### Computed values of formation energy and density of states near the Fermi level across crystals that contain platinum

The table below lists the formation energy and density of states near the Fermi level of 12 crystals that contain platinum, calculated with PBE in GPAW 26.7.0. Mean atomic masses are included for reference. They follow from the formula and are not outputs of the calculations.

```
crystal             mean atomic mass (u)  formation energy (eV/atom)  DOS within 0.2 eV of the Fermi level (states/eV per atom)
PdPt5SiGe2 (Pm)                    139.5                       −0.46                                                       0.23
Al4CuPt3 (R3)                       94.6                       −0.83                                                       0.24
Pt3IrSi3Ge (Pm)                    116.8                       −0.62                                                       0.26
Zn3Pt4Ge3 (P2/m)                   119.4                       −0.39                                                       0.28
NiPt3Si4 (Pm)                       94.5                       −0.61                                                       0.28
Pd3PtSi2Ge2 (Pm)                    89.5                       −0.50                                                       0.30
Cu4Pt (Immm)                        89.9                       −0.07                                                       0.37
Pt3Ge2 (Cmcm)                      146.1                       −0.42                                                       0.42
Cu3Pt (Cu3Au type)                  96.4                       −0.13                                                       0.44
PtGe (NiAs type)                   133.9                       −0.43                                                       0.46
Pt6GeSb (I4mm)                     170.6                       −0.18                                                       0.69
PtRu5 (Pmmm)                       116.7                        0.06                                                       1.08
```

The highest formation energy in the table belongs to PtRu5 (0.06 eV/atom), the lowest to Al4CuPt3 (−0.83 eV/atom). Crystals with a higher formation energy tend to have a higher density of states near the Fermi level as well, although the relation is not strict. Not every pair follows the trend, however. Cu4Pt has a higher formation energy than PtGe, with −0.07 eV/atom compared with −0.43 eV/atom, but its density of states near the Fermi level of 0.37 states/eV per atom is lower than the 0.46 states/eV per atom of PtGe. Among the crystals in the table, 4 contain silicon. Their mean formation energy is −0.55 eV/atom, while that of the rest is −0.30 eV/atom.